### Elastic constant C33 and maximum zone-centre phonon frequency without LO shift for a set of crystals of space group R3m

We report calculated elastic constant C33 and maximum zone-centre phonon frequency without LO shift for 10 crystals of space group R3m. Calculations used MACE-MPA-0 in MACE 0.3.16.

```
crystal       C33 (GPa)  max. phonon at Γ, no LO shift (cm⁻¹)
CaSiGe            146.4                                285.61
ScBN2             416.4                                911.19
Zn3Cd2Te3Se2       81.3                                210.50
Al7GaAg4          107.9                                236.77
AlB4PN4           561.9                               1095.56
HfTaNb2C3         359.4                                627.37
Co2Cu4Pt          258.2                                235.45
CdCoO2            197.3                                513.21
Ga2Cd3O6          239.8                                548.19
CuGeSbSe           95.4                                240.76
```

The elastic constant C33 of AlB4PN4, 561.9 GPa, is the maximum of the set. The minimum, 81.3 GPa, belongs to Zn3Cd2Te3Se2. Crystals with a higher maximum zone-centre phonon frequency without LO shift tend to have a higher elastic constant C33. CaSiGe deviates from this trend: its maximum zone-centre phonon frequency without LO shift (285.61 cm⁻¹) exceeds that of Co2Cu4Pt (235.45 cm⁻¹), yet its elastic constant C33 (146.4 GPa) is lower than that of Co2Cu4Pt (258.2 GPa).